The table below lists the maximum atomic spin moment and maximum gap near the Fermi level of 10 point defects in crystals that contain silicon, calculated with PBE in VASP.

| crystal | crystal structure | defect | max. spin moment of an atom (μB) | max. gap near the Fermi level (eV) |
|---|---|---|---|---|
| TiSiO4 | C2 | N-doped, cell of 36 atoms | 0.5 | 1.86 |
| ZrSiO4 | F-43m | Si vacancy, cell of 23 atoms | 0.4 | 2.96 |
| Zr2HfSiO8 | Cmmm | Hf vacancy, cell of 47 atoms | 0.4 | 2.29 |
| SiC | P6_3mc | C interstitial, cell of 73 atoms | 0.3 | 0.91 |
| Si2CN4 | Aea2 | H interstitial, cell of 29 atoms | 0.3 | 2.46 |
| ZnSiO3 | C2/m | Zn vacancy, cell of 29 atoms | 0.2 | 2.95 |
| Mg2SiO4 | spinel | Mg vacancy, cell of 55 atoms | 0.2 | 4.55 |
| LaTaSi2O8 | I-4m2 | In-doped, cell of 36 atoms | 0.2 | 2.14 |
| Ca2SiCO6 | R32 | 12.5% Na | 0.1 | 3.81 |
| Si2GeN4 | P2_1/m | S-doped, cell of 28 atoms | 0.1 | 1.63 |

The maximum gap near the Fermi level ranges from 0.91 eV for the C interstitial in SiC to 4.55 eV for the Mg vacancy in Mg2SiO4. We see no consistent pattern linking maximum gap near the Fermi level to maximum atomic spin moment among these crystals. Among the crystals that contain oxygen, 7 in number, the mean maximum gap near the Fermi level is 2.94 eV, against 1.67 eV among the others.